Calculated values of density, shear modulus and transverse speed of sound for crystals of space group Cm

The following table contains the calculated density, shear modulus and transverse speed of sound for 11 crystals of space group Cm. All values were obtained with PET-MAD-S 1.6 in UPET.

| crystal | density (g/cm³) | shear modulus (GPa) | transverse speed of sound (km/s) |
|---|---|---|---|
| HfSi4C5 | 5.15 | 118 | 4.79 |
| ScGa5N6 | 5.58 | 90 | 4.02 |
| HfTa2Nb3C6 | 10.84 | 154 | 3.77 |
| TaNbAsN | 10.78 | 143 | 3.64 |
| TaW2SiGe5 | 11.49 | 137 | 3.45 |
| Ta2Nb2CN3 | 11.39 | 131 | 3.39 |
| Al5InAs3P3 | 3.49 | 40 | 3.38 |
| TaNbAsP | 9.46 | 100 | 3.25 |
| In6AsN5 | 6.67 | 44 | 2.57 |
| Ga2In4Sb3As3 | 5.56 | 25 | 2.15 |
| Cu5TeS4 | 5.14 | 19 | 1.92 |

- Of the crystals in the table, HfSi4C5 had the highest transverse speed of sound (4.79 km/s) and Cu5TeS4 the lowest transverse speed of sound (1.92 km/s).
- Crystals with a higher shear modulus generally had a higher transverse speed of sound, although the trend was not strict.
- The trend was broken by TaNbAsN and HfSi4C5: although the shear modulus was higher for TaNbAsN (143 GPa) than for HfSi4C5 (118 GPa), the transverse speed of sound of TaNbAsN was lower, at 3.64 km/s against 4.79 km/s.
- An additional deviation was observed between TaW2SiGe5 and ScGa5N6. Compared with ScGa5N6, TaW2SiGe5 showed a higher shear modulus (137 GPa against 90 GPa), while its transverse speed of sound was lower (3.45 km/s against 4.02 km/s).
- The 3 crystals that contain carbon had a mean transverse speed of sound of 3.98 km/s, compared with 3.05 km/s for the remainder.